## Computed effective electron mass, band gap and formation energy, crystals of space group C2

For 9 crystals of space group C2, the table shows effective electron mass, band gap and formation energy. These are results of PBE calculations run in GPAW 26.7.0. The mean atomic mass comes from the formula, not from the calculations.

```
crystal        electron mass (mₑ)  mean atomic mass (u)  band gap (eV)  formation energy (eV/atom)
BiSbTe3                     0.294                142.71           0.35                     -0.0684
CsRbGa2S4                   0.330                 60.76           2.91                     -1.0538
CdSi2SnO7                   0.353                 36.30           2.61                     -2.1063
CdSi2GeO7                   0.358                 32.11           2.84                     -2.0431
CdSi2PbO7                   0.362                 44.34           1.12                     -1.8795
Si3CO8                      0.532                 18.69           5.81                     -2.1916
Si2SnCO8                    0.677                 26.24           2.96                     -1.8452
Si4GeSn2CO16                0.691                 28.77           3.15                     -1.9528
HfSi4Ge2SnO16               0.753                 33.78           3.75                     -2.2844
```

The effective electron mass ranges from 0.294 mₑ for BiSbTe3 to 0.753 mₑ for HfSi4Ge2SnO16. Crystals with a larger band gap mostly have a larger effective electron mass as well. CsRbGa2S4 and CdSi2PbO7 are an exception. The band gap of CsRbGa2S4, 2.91 eV, exceeds that of CdSi2PbO7, 1.12 eV, yet the effective electron mass of CsRbGa2S4 is smaller: 0.330 mₑ against 0.362 mₑ. The same holds for Si3CO8 compared with Si4GeSn2CO16. The band gap of Si3CO8, 5.81 eV, is larger than the 3.15 eV of Si4GeSn2CO16, yet its effective electron mass, 0.532 mₑ, is smaller than 0.691 mₑ.